Work function, density of states near the Fermi level and mean nearest-neighbour distance for a set of films that contain hafnium

Below are 10 films that contain hafnium with their work function, density of states near the Fermi level and mean nearest-neighbour distance. The values come from calculations with PBE, run in GPAW.

| crystal | crystal structure | film | work function (eV) | DOS within 0.2 eV of the Fermi level (states/eV per atom) | mean nearest-neighbour distance (Å) |
|---|---|---|---|---|---|
| HfTa2C3(001) | – | 10 Å, Ta at the surface | 4.30 | 0.36 | 2.22 |
| Hf3Sb(0001) | P6_3/mmc | 10.3 Å | 4.08 | 0.76 | 3.02 |
| HfAl3(100) | I4/mmm | 4.0 Å | 3.97 | 0.55 | 2.71 |
| Hf2Ga(101) | I4/mcm | 4.2 Å | 3.90 | 1.26 | 2.80 |
| HfTiC2(001) | – | 9 Å, Hf at the surface | 3.89 | 0.19 | 2.15 |
| ZrHf3(10-10) | – | 11 Å, Zr at the surface | 3.69 | 1.35 | 3.11 |
| Zr3Hf2Ga(11-20) | – | 10 Å, Ga at the surface | 3.59 | 1.27 | 2.98 |
| HfTiSi4(001) | – | 9 Å, Hf at the surface | 3.58 | 0.57 | 2.58 |
| Zr3Hf2Fe(11-20) | – | 10 Å, Fe at the surface | 3.35 | 1.11 | 2.74 |
| HfSi(100) | Pnma | 6.9 Å | 2.90 | 0.50 | 2.55 |

Crystals with a higher density of states near the Fermi level mostly have a larger mean nearest-neighbour distance. The tendency does not hold for Hf2Ga(101) and Hf3Sb(0001). The density of states near the Fermi level of Hf2Ga(101) is higher (1.26 states/eV per atom, against 0.76 states/eV per atom for Hf3Sb(0001)). Its mean nearest-neighbour distance is smaller (2.80 Å, against 3.02 Å). The density of states near the Fermi level is highest for ZrHf3(10-10) (1.35 states/eV per atom) and lowest for HfTiC2(001) (0.19 states/eV per atom). The mean density of states near the Fermi level is 1.24 states/eV per atom for the crystals that contain zirconium. There are 3 of them. The mean for all other crystals is 0.60 states/eV per atom.